Band gaps for a set of crystals of three elements

Here are calculated values for 14 crystals of three elements, covering band gaps, obtained with GLLB-SC using GPAW. These calculations start from structures that had already been relaxed with r2SCAN. The mean atomic mass given in the table is derived from the formula alone.

```
crystal   structure  band gap (eV)  mean atomic mass (u)
SrHgO2         R-3m          4.521                 80.05
Pb3Te2Se      P-3m1          1.313                159.30
Ga3InN4       I-42m          1.975                 47.50
Cs2PtC2       P-3m1          2.661                 96.98
AlIn3P4       P-43m          2.289                 61.92
HfSiO4        P-3m1          8.090                 45.10
LiCoO2         R-3m          2.534                 24.47
CaMg2Sb2      P-3m1          1.877                 66.44
MgCdSe2        P3m1          2.651                 73.66
CaZn2P2       P-3m1          1.634                 46.56
Rb5AgTe3      P-62m          3.571                102.00
CsAgO        I4/mmm          3.612                 85.59
HfSi2N4      P2_1/m          4.226                 41.53
AlIn2P3        Imm2          2.446                 58.26
```

In this table the mean atomic mass and the band gap show no clear relation to each other. Splitting the table, the 4 crystals that contain oxygen come to a mean band gap of 4.689 eV, and the others to 2.464 eV.